Below are calculated values of work function, density of states near the Fermi level and surface energy for 9 films with (001) faces. All calculations used PBE in Quantum ESPRESSO.

| crystal | crystal structure | film | work function (eV) | DOS within 0.2 eV of the Fermi level (states/eV per atom) | surface energy (J/m²) |
|---|---|---|---|---|---|
| Ni3Sn2Sb2(001) | C2/m | 5.2 Å | 4.24 | 0.618 | 0.600 |
| InCuAu(001) | Cmcm | 11.3 Å | 4.53 | 0.365 | 0.782 |
| Au(001) | bcc | 14.9 Å | 4.91 | 0.291 | 1.031 |
| NbPS(001) | Immm | 12.0 Å | 5.08 | 0.313 | 1.154 |
| WSiGe(001) | C2/m | 18.3 Å | 4.81 | 0.374 | 1.237 |
| NiGe(001) | Pnma | 5.8 Å | 4.36 | 0.518 | 1.282 |
| TiN(001) | rock salt | 4.2 Å | 2.66 | 0.570 | 1.325 |
| TiSi2(001) | Cmcm | 7.2 Å | 4.44 | 0.458 | 1.620 |
| HfTiN2(001) | Pmmn | 10.5 Å | 3.79 | 0.430 | 2.318 |

The work function ranges from 2.66 eV for TiN(001) to 5.08 eV for NbPS(001). Most crystals with a higher density of states near the Fermi level show a smaller work function. Compare NiGe(001) and HfTiN2(001). The density of states near the Fermi level is 0.518 states/eV per atom for NiGe(001) and 0.430 states/eV per atom for HfTiN2(001), and the work function is 4.36 eV for NiGe(001) and 3.79 eV for HfTiN2(001). The crystal with the higher density of states near the Fermi level thus has the larger work function, against the tendency. Mean work function: 3.63 eV for the 3 crystals that contain titanium, 4.66 eV for the rest.